**Results for crystals that contain hafnium: minimum direct gaps**

The table lists the minimum direct gaps of 12 crystals that contain hafnium, calculated with PBE in SIESTA. These calculations use structures that had already been relaxed with r2SCAN. The mean atomic mass in the table is fixed by the formula of each crystal, so no calculation is needed for it.

| crystal | structure | mean atomic mass (u) | minimum direct gap (eV) |
|---|---|---|---|
| LaHfNO2 | Pmma | 72.7 | 1.31 |
| ZrHf2TiO8 | R3m | 52.0 | 2.07 |
| ZrHfSn2O6 | P4mm | 60.3 | 2.09 |
| HfTiO4 | Pmma | 48.4 | 2.23 |
| HfP2S6 | Fdd2 | 48.1 | 2.35 |
| HfSnO4 | P2_1/c | 60.2 | 2.50 |
| HfSi2SnO8 | Imm2 | 40.1 | 2.87 |
| SrCaZrHfO6 | F-43m | 49.3 | 3.44 |
| BaSrHf2O6 | Fm-3m | 67.8 | 3.65 |
| Zr4HfO10 | R-3m | 46.9 | 3.71 |
| SrHfO3 | Cmcm | 62.8 | 4.00 |
| SrHfO3 | cubic perovskite | 62.8 | 4.04 |

Of the crystals in the table, SrHfO3 (cubic perovskite) has the largest minimum direct gap (4.04 eV) and LaHfNO2 has the smallest minimum direct gap (1.31 eV). Sorting the crystals by mean atomic mass leaves the minimum direct gap without any clear order, so the two appear unrelated in this set. The 4 crystals that contain strontium have a mean minimum direct gap of 3.78 eV. For the others, the mean is 2.39 eV. HfTiO4 and SrCaZrHfO6 have nearly the same mean atomic mass (48.4 u and 49.3 u), but clearly different values of minimum direct gap: 2.23 eV and 3.44 eV.